### Young's modulus and transverse speed of sound of crystals of space group Cm

For 9 crystals of space group Cm, the table gives the Young's modulus and transverse speed of sound as calculated with PBE in VASP.

```json
[
  {"crystal": "MgBe3O4", "Young's modulus (GPa)": 215.40, "transverse speed of sound (km/s)": 5.37},
  {"crystal": "In3AsPN", "Young's modulus (GPa)": 82.34, "transverse speed of sound (km/s)": 2.40},
  {"crystal": "SnPb2SeS2", "Young's modulus (GPa)": 56.65, "transverse speed of sound (km/s)": 1.82},
  {"crystal": "Al3SbAsP", "Young's modulus (GPa)": 94.33, "transverse speed of sound (km/s)": 3.29},
  {"crystal": "Ga3SbAsP", "Young's modulus (GPa)": 94.79, "transverse speed of sound (km/s)": 2.80},
  {"crystal": "In3SbAsP", "Young's modulus (GPa)": 62.76, "transverse speed of sound (km/s)": 2.18},
  {"crystal": "ZnCdHgTe3", "Young's modulus (GPa)": 41.05, "transverse speed of sound (km/s)": 1.59},
  {"crystal": "Cd3HgSe2S2", "Young's modulus (GPa)": 41.52, "transverse speed of sound (km/s)": 1.65},
  {"crystal": "YAlIn2N4", "Young's modulus (GPa)": 133.66, "transverse speed of sound (km/s)": 3.03}
]
```

The highest Young's modulus belongs to MgBe3O4 (215.40 GPa), the lowest Young's modulus to ZnCdHgTe3 (41.05 GPa). In most cases, a crystal whose Young's modulus is higher also has a higher transverse speed of sound. An exception: Ga3SbAsP, with a higher Young's modulus than Al3SbAsP (94.79 GPa against 94.33 GPa), has a transverse speed of sound of 2.80 km/s, which is lower than the 3.29 km/s of Al3SbAsP. The Young's modulus neither rises nor falls steadily along Al3SbAsP 94.33 GPa, Ga3SbAsP 94.79 GPa, In3SbAsP 62.76 GPa, where only one element changes down a group.